# Calculated ionisation energy and minimum direct gap of sheets that contain tellurium

The table below lists the ionisation energy and minimum direct gap of 12 sheets that contain tellurium, all calculated with LDA in PySCF. The crystal structures used here had been relaxed beforehand with PBE+D3(BJ).

\begin{tabular}{lrrr}
\hline
crystal & form & ionisation energy (eV) & minimum direct gap (eV) \\
\hline
InTe & single layer & 5.317 & 1.5 \\
MoTeSe & 4 layers & 4.336 & 1.3 \\
W2TeSe3 & 2 layers & 4.510 & 1.3 \\
Mo2TeS3 & 2 layers & 5.910 & 1.3 \\
Bi2Te2Se & single layer & 5.538 & 1.2 \\
WMoTe4 & single layer & 4.924 & 1.2 \\
Bi2Sb2Te5Se & single layer & 5.337 & 1.0 \\
Bi4Te3S3 & single layer & 5.755 & 0.7 \\
BiSbTe2Se & parallel, Te over Se & 5.173 & 0.5 \\
BiSb3Te6 & 2 layers & 5.037 & 0.5 \\
Bi2Te3 & 3 layers & 5.175 & 0.4 \\
Sb2Te3 & 3 layers & 4.859 & 0.3 \\
\hline
\end{tabular}

At one end of the range stands InTe, whose minimum direct gap of 1.5 eV is the largest in the table, and at the other end Sb2Te3, with 0.3 eV. No consistent pattern links the minimum direct gap to the ionisation energy among the crystals listed. For the 4 crystals that contain antimony, the mean minimum direct gap comes to 0.6 eV, and for the others to 1.1 eV.